Computed net spin moment per atom, degree of spin polarisation near the Fermi level and Fermi velocity for crystals of three elements

For 7 crystals of three elements, the net spin moment per atom, degree of spin polarisation near the Fermi level and Fermi velocity were calculated with PBE in FLEUR. The values are collected in the following table. The geometries had been optimized with PBEsol prior to the calculations reported here. The column with the mean atomic mass is derived from the formula and not from any calculation.

| crystal | net moment per atom (μB) | degree of spin polarisation (%) | mean atomic mass (u) | mean Fermi velocity (×10⁵ m/s) |
|---|---|---|---|---|
| HfVN2 (Imm2) | 0.2 | 22.7 | 64.36 | 1.99 |
| NiCuPt (P3m1) | 0.2 | 62.3 | 105.77 | 3.17 |
| MnAl2Fe (P4/mmm) | 0.6 | 60.5 | 41.19 | 2.71 |
| HfCrSb2 (P-3m1) | 0.7 | 27.2 | 118.50 | 3.46 |
| ZrCrSb2 (P-3m1) | 0.7 | 25.6 | 96.69 | 3.59 |
| VCrBi2 (P-3m1) | 1.2 | 55.3 | 130.22 | 2.49 |
| FeCoNi2 (Cmmm) | 1.4 | 58.8 | 58.04 | 3.19 |

Among these crystals, NiCuPt has the highest degree of spin polarisation near the Fermi level, at 62.3 %, and HfVN2 the lowest, at 22.7 %. Here the degree of spin polarisation near the Fermi level varies without clear regard to the mean atomic mass.